### Distance to the site's neighbours and change in volume per atom across a set of point defects in crystals that contain magnesium

The table below lists the distance to the site's neighbours and change in volume per atom of 14 point defects in crystals that contain magnesium, all calculated with PET-OMat-S in UPET.

```
crystal     crystal structure                      defect  mean distance to neighbours (Å)  change in volume (%)
Ba4MgZnAs4               I222                      25% Cs                            3.600                 3.774
Mg4TeS3                  P3m1                    16.7% Cl                            2.740                 3.149
Mg2SiO4                Cmc2_1   B-doped, cell of 42 atoms                            2.068                 2.326
Mg2ZnSe2S              Cmc2_1  Sb-doped, cell of 48 atoms                            2.679                 1.301
MgZnO2                    R3m  Mn-doped, cell of 28 atoms                            2.078                 0.946
MgZn4S5                   R3m                       20% P                            2.486                 0.884
MgF2                 P4_2/mnm  Cu-doped, cell of 24 atoms                            2.068                 0.715
MgAlInO4                  R3m  Zn-doped, cell of 28 atoms                            1.996                 0.196
Mg6GaSb                  Pmm2  Sn-doped, cell of 32 atoms                            3.163                 0.052
MgZn2CdO4                  Pm  Ag-doped, cell of 32 atoms                            2.260                -0.314
CaMg2Bi2                P-3m1  Sn-doped, cell of 30 atoms                            3.031                -0.393
MgCu2             cubic Laves  Ni-doped, cell of 24 atoms                            2.468                -0.544
LiMg7                   P-6m2  Si-doped, cell of 32 atoms                            3.124                -1.496
MgZnTe2                 P-4m2   P-doped, cell of 32 atoms                            2.413                -1.932
```

Among all entries, the largest distance to the site's neighbours is found for Ba4MgZnAs4 with 25% Cs and the smallest distance to the site's neighbours for Zn-doped MgAlInO4, with values of 3.600 Å and 1.996 Å respectively. Within this set, the change in volume per atom of a crystal gives little indication of its distance to the site's neighbours. The 4 crystals that contain oxygen have a mean distance to the site's neighbours of 2.100 Å, while the mean for the remaining crystals is 2.777 Å.